## Exercise: band gap, formation energy and density of crystals that contain yttrium

The band gap, formation energy and density of 14 crystals that contain yttrium are given below. These values come from calculations with rSCAN in GPAW 26.7.0. One column is not a calculated result. The mean atomic mass follows from the formula of each crystal.

```
crystal           structure  mean atomic mass (u)  band gap (eV)  formation energy (eV/atom)  density (g/cm³)
LuYF6                 Fm-3m                  47.2           6.96                     -4.3690             3.93
YGaO3              P6_3/mmc                  41.3           3.07                     -2.9925             5.53
YGaO3                  R-3c                  41.3           4.65                     -2.9595             6.20
LaYGa2O6                R32                  46.3           4.39                     -2.9519             6.68
YGaO3      cubic perovskite                  41.3           3.24                     -2.7240             6.15
YSe               rock salt                  83.9           0.00                     -2.0282             5.86
YAl2GaN4               P3m1                  33.6           2.66                     -1.2243             4.48
YAlN2                P4/mmm                  36.0           0.92                     -1.2092             4.98
YGaN2                 P-4m2                  46.7           0.79                     -0.9623             5.28
LaYBe3As4             P-6m2                  61.6           0.00                     -0.6956             4.43
YB6                   Pm-3m                  22.0           0.00                     -0.4657             3.76
YMg3                  Fm-3m                  40.5           0.00                     -0.1020             2.75
YGa6                  Pm-3m                  72.5           0.00                      0.4322             4.16
YC6                   Pm-3m                  23.0           0.00                      2.0890             4.10
```

There is a general trend between the formation energy and the band gap. It is not strict, but a higher formation energy mostly means a smaller band gap. An exception to the trend: YGaN2 has a higher formation energy than YSe (-0.9623 eV/atom against -2.0282 eV/atom), but a larger band gap (0.79 eV against 0.00 eV). Likewise, LaYGa2O6 does not follow the tendency when set beside YGaO3 (P6_3/mmc). Its formation energy of -2.9519 eV/atom is higher than the -2.9925 eV/atom of YGaO3 (P6_3/mmc). Its band gap of 4.39 eV is nevertheless larger than the 3.07 eV of YGaO3 (P6_3/mmc).